Computed band gap, density and lattice parameter a for crystals of space group Fm-3m that contain nitrogen

The table below gives the band gap, density and lattice parameter a of 6 crystals of space group Fm-3m that contain nitrogen, all calculated with PBEsol in GPAW.

| crystal | band gap (eV) | density (g/cm³) | a (Å) |
|---|---|---|---|
| Ba6In2NF | 0.000 | 5.4 | 11.0067 |
| Sr6BiSbN2 | 0.220 | 5.3 | 10.3206 |
| Sr6BiAsN2 | 0.323 | 5.2 | 10.2366 |
| Ca6SbAsN2 | 0.513 | 3.6 | 9.5302 |
| K6I3N | 0.000 | 2.5 | 11.9138 |
| K6Br3N | 0.000 | 2.1 | 11.4795 |

Of all the crystals here, K6I3N has the largest lattice parameter a (11.9138 Å) and Ca6SbAsN2 the smallest (9.5302 Å). There is a general tendency for the lattice parameter a to be smaller where the band gap is larger.